This table gathers calculated formation energy and lattice parameter a for 6 crystals of space group P4/mmm that contain platinum. The calculations were done in the unnamed plane-wave code with r2SCAN+SOC.

\begin{tabular}{lrr}
\hline
crystal & formation energy (eV/atom) & a (Å) \\
\hline
AgPt5 & 0.01 & 2.7843 \\
PtGeTeSe & -0.06 & 3.9064 \\
PtPbTeSe & -0.08 & 4.0794 \\
CdPtTeSe & -0.25 & 3.9465 \\
Pt4SiGe & -0.55 & 3.9433 \\
Mg2TaPt3 & -0.79 & 2.8885 \\
\hline
\end{tabular}

In this table the lattice parameter a and the formation energy are not related in any clear way.